Calculated density, lattice parameter a and formation energy for 9 crystals of space group P-3m1 that contain copper are tabulated here. Method: AM05, program: VASP 6.6.1. The mean atomic mass is not a calculated result. It follows from the formula.

| crystal | density (g/cm³) | mean atomic mass (u) | a (Å) | formation energy (eV/atom) |
|---|---|---|---|---|
| LiYCu2P2 | 5.449 | 47.5 | 3.9380 | -0.84 |
| Li2LaYCu4P4 | 5.704 | 51.6 | 3.9719 | -0.84 |
| LiLaCu2P2 | 5.931 | 55.8 | 4.0065 | -0.84 |
| In4NiCu7 | 9.301 | 80.2 | 4.2915 | 0.01 |
| In4CoCu7 | 9.335 | 80.3 | 4.2793 | 0.06 |
| In4Cu7Au | 10.103 | 91.8 | 4.3912 | 0.03 |
| Cu5PdSn6 | 8.525 | 94.7 | 4.0946 | -0.15 |
| Cu5AgSn6 | 8.310 | 94.8 | 4.1475 | -0.05 |
| Cu5AuSn6 | 8.968 | 102.2 | 4.1525 | -0.09 |

In most cases a larger lattice parameter a comes with a higher density. Not every pair follows this. For In4NiCu7 the lattice parameter a is 4.2915 Å, for In4CoCu7 it is 4.2793 Å, yet the density of In4NiCu7, at 9.301 g/cm³, is lower than the 9.335 g/cm³ of In4CoCu7. Crystals that contain indium, 3 in all, show a mean lattice parameter a of 4.3207 Å. For the others the mean is 4.0518 Å. The lattice parameter a spans 3.9380 Å (LiYCu2P2) to 4.3912 Å (In4Cu7Au).